## Calculated values of change in volume per atom and distance to the site's neighbours across point defects in crystals that contain silicon

This table collects the calculated change in volume per atom and distance to the site's neighbours of 12 point defects in crystals that contain silicon. SevenNet 0.13.0 serves for all calculations, which use SevenNet-0+D3(BJ).

| crystal | crystal structure | defect | change in volume (%) | mean distance to neighbours (Å) |
|---|---|---|---|---|
| Si3N4 | P6_3/m | C-doped, cell of 28 atoms | 1.02 | 1.743 |
| SiC | I-4m2 | B-doped, −1.2% biaxial strain in the (001) plane, cell of 32 atoms | −1.33 | 1.747 |
| Si5GeN8 | Pm | C-doped, cell of 42 atoms | 0.76 | 1.747 |
| HfSiO4 | F-43m | Al-doped, cell of 24 atoms | 3.49 | 1.756 |
| Y2Si2O7 | P2_1/m | Ge-doped, cell of 44 atoms | 0.87 | 1.759 |
| SiO2 | P3_221 | Sn-doped, cell of 27 atoms | 4.24 | 1.934 |
| TiSi5C6 | P3m1 | 16.7% N | −1.72 | 1.936 |
| Si3Ge2C3 | Cmm2 | 16.7% P | −0.84 | 1.942 |
| Si5SnC6 | R3 | 5% Sb | 2.15 | 2.071 |
| Si2GeN4 | Cc | In-doped, cell of 28 atoms | 3.71 | 2.089 |
| CrSiTe3 | R-3 | B-doped, cell of 30 atoms | −2.06 | 2.183 |
| MoSi2 | P6_222 | Re-doped, cell of 27 atoms | −0.15 | 2.583 |

Sn-doped SiO2 has the largest change in volume per atom in the table (4.24 %), and B-doped CrSiTe3 has the smallest change in volume per atom (−2.06 %). Across the table, the distance to the site's neighbours gives no clear indication of the change in volume per atom.